Crystals that contain tantalum: formation energy, density, density of states near the Fermi level and volume per atom

The following table gathers the formation energy, density, density of states near the Fermi level and volume per atom of 6 crystals that contain tantalum. All values come from calculations with PBE, carried out in Quantum ESPRESSO.

\begin{tabular}{lrrrrr}
\hline
crystal & structure & formation energy (eV/atom) & density (g/cm³) & DOS within 0.2 eV of the Fermi level (states/eV per atom) & volume per atom (Å³) \\
\hline
Hf2TaC3 & I4/mmm & -0.901 & 13.2 & 0.2 & 12.06 \\
TaVN & P4/nmm & -0.869 & 11.6 & 0.5 & 11.69 \\
TaCrN2 & P-3m1 & -0.657 & 11.1 & 0.6 & 9.80 \\
Ta2Al3Ru3 & Pmmm & -0.436 & 10.2 & 0.5 & 15.19 \\
TaMoSiC & R3m & -0.239 & 9.7 & 0.8 & 13.63 \\
TiTaGe4 & F222 & -0.312 & 8.8 & 0.3 & 16.27 \\
\hline
\end{tabular}

- Of the crystals in the table, Hf2TaC3 has the highest density, 13.2 g/cm³, and TiTaGe4 the lowest, 8.8 g/cm³.
- In most cases, a crystal with a higher formation energy has a lower density, though this should be read as a tendency rather than a strict rule.
- TaMoSiC is one case that doesn't fit. Its formation energy of -0.239 eV/atom is higher than the -0.312 eV/atom of TiTaGe4. Its density of 9.7 g/cm³ is higher than the 8.8 g/cm³ of TiTaGe4.